Here we look at 7 crystals that contain boron. The table shows their densities of states near the Fermi level. We calculated these values with r2SCAN, using GPAW. Keep in mind how the structures were prepared. They were relaxed earlier with r2SCAN+rVV10. Note the mean atomic mass in the table. It depends only on the formula and is not a calculation result.

| crystal | structure | DOS within 0.2 eV of the Fermi level (states/eV per atom) | mean atomic mass (u) |
|---|---|---|---|
| AlBPN | P3m1 | 0.130 | 20.7 |
| BS | NiAs type | 0.172 | 21.4 |
| GaBPN | P3m1 | 0.140 | 31.4 |
| AlBAsN | P3m1 | 0.098 | 31.7 |
| GaBAsN | P3m1 | 0.201 | 42.4 |
| InBPN | P3m1 | 0.184 | 42.7 |
| GaBSbN | P3m1 | 0.303 | 54.1 |

Let us start with the density of states near the Fermi level. GaBSbN has the highest density of states near the Fermi level in the table, at 0.303 states/eV per atom. AlBAsN has the lowest, at 0.098 states/eV per atom. The density of states near the Fermi level and the mean atomic mass tend to move together. Where the density of states near the Fermi level is higher, the mean atomic mass is usually higher too. A few crystals may not follow this. Here is one exception. The density of states near the Fermi level of BS is 0.172 states/eV per atom, and that of AlBAsN is 0.098 states/eV per atom. So BS has the higher density of states near the Fermi level. But the mean atomic mass of BS is lower: 21.4 u, compared with 31.7 u for AlBAsN. Here one element moves down its group: AlBPN 0.130 states/eV per atom, GaBPN 0.140 states/eV per atom, InBPN 0.184 states/eV per atom. The density of states near the Fermi level becomes larger with every step. The table contains 3 crystals that contain gallium. For these, the mean density of states near the Fermi level comes to 0.215 states/eV per atom. For all others it comes to 0.146 states/eV per atom.